## Crystals of three elements: elastic constant C44 and volume per atom

MACE-MPA-0 calculations in MACE give the elastic constant C44 and volume per atom of the 7 crystals of three elements listed here.

| crystal | structure | C44 (GPa) | volume per atom (Å³) |
|---|---|---|---|
| CdCoAs | P4/nmm | 0.70 | 16.96 |
| K5Sr2Bi3 | I4/mmm | 8.35 | 44.77 |
| AlPd2Si2 | P-3m1 | 20.99 | 15.64 |
| CoNi2Ru | R3m | 35.52 | 11.88 |
| SrAs2O6 | P-31m | 41.43 | 12.96 |
| PtIrO4 | P-42_1m | 77.62 | 11.18 |
| Ge5SnN8 | R-3m | 117.50 | 10.83 |

Crystals with a higher elastic constant C44 mostly have a smaller volume per atom. Compare K5Sr2Bi3 with CdCoAs: elastic constant C44 8.35 GPa against 0.70 GPa, volume per atom 44.77 Å³ against 16.96 Å³. The elastic constant C44 of K5Sr2Bi3 is higher, and still its volume per atom is larger. K5Sr2Bi3 has the largest volume per atom, 44.77 Å³, and Ge5SnN8 the smallest, 10.83 Å³.